**Crystals of three elements: elastic constant C33, elastic constant C11 and band gap**

We calculate the elastic constant C33, elastic constant C11 and band gap of 6 crystals of three elements with PBE, using VASP, and collect the results in the table below. Measured band gaps are usually larger than those from PBE.

| crystal | structure | C33 (GPa) | C11 (GPa) | band gap (eV) |
|---|---|---|---|---|
| CaCd2As2 | P-3m1 | 78.63 | 98.10 | 0.20 |
| YGaP2 | P-4m2 | 106.63 | 95.01 | 0.28 |
| Al2CoNi | I4/mmm | 191.47 | 294.16 | 0.00 |
| MgZnO2 | P-6m2 | 194.72 | 184.54 | 1.19 |
| ZrVN2 | P4/mmm | 510.37 | 418.35 | 0.00 |
| TaWC2 | P4/mmm | 747.11 | 605.16 | 0.00 |

The table shows a tendency for band gap to fall where elastic constant C11 rises. Compare MgZnO2 with CaCd2As2: MgZnO2 has the higher elastic constant C11, 184.54 GPa against 98.10 GPa, while its band gap of 1.19 eV is larger than the 0.20 eV of CaCd2As2.